For 9 crystals of space group Fmmm, we calculated the minimum direct gap and formation energy with r2SCAN, using GPAW. The results are collected in the table that follows. Unlike the other columns, the mean atomic mass requires no calculation of the crystal. The formula alone fixes it.

```json
[
  {"crystal": "Cs2PdPt2Se4", "mean atomic mass (u)": 119.81, "minimum direct gap (eV)": 1.0, "formation energy (eV/atom)": -0.856},
  {"crystal": "In2TeSe", "mean atomic mass (u)": 109.05, "minimum direct gap (eV)": 0.1, "formation energy (eV/atom)": -0.458},
  {"crystal": "Rb2Pt3S4", "mean atomic mass (u)": 98.27, "minimum direct gap (eV)": 1.8, "formation energy (eV/atom)": -0.877},
  {"crystal": "Cs2Pd2PtS4", "mean atomic mass (u)": 89.11, "minimum direct gap (eV)": 1.6, "formation energy (eV/atom)": -0.915},
  {"crystal": "GaInTeS", "mean atomic mass (u)": 86.05, "minimum direct gap (eV)": 0.4, "formation energy (eV/atom)": -0.339},
  {"crystal": "Rb2Ni3S4", "mean atomic mass (u)": 52.81, "minimum direct gap (eV)": 1.2, "formation energy (eV/atom)": -0.895},
  {"crystal": "HfSiGe2Sn4O16", "mean atomic mass (u)": 45.11, "minimum direct gap (eV)": 2.1, "formation energy (eV/atom)": -2.130},
  {"crystal": "HfSiO4", "mean atomic mass (u)": 45.10, "minimum direct gap (eV)": 4.8, "formation energy (eV/atom)": -3.104},
  {"crystal": "SiGeO4", "mean atomic mass (u)": 27.45, "minimum direct gap (eV)": 4.9, "formation energy (eV/atom)": -2.232}
]
```

The largest minimum direct gap belongs to SiGeO4 (4.9 eV), while In2TeSe has the smallest (0.1 eV). There is a general tendency in the table for a larger minimum direct gap to go along with a lower formation energy. One exception is Rb2Pt3S4. Its minimum direct gap of 1.8 eV is larger than the 1.6 eV of Cs2Pd2PtS4, but its formation energy, at -0.877 eV/atom, is higher than that of Cs2Pd2PtS4, at -0.915 eV/atom.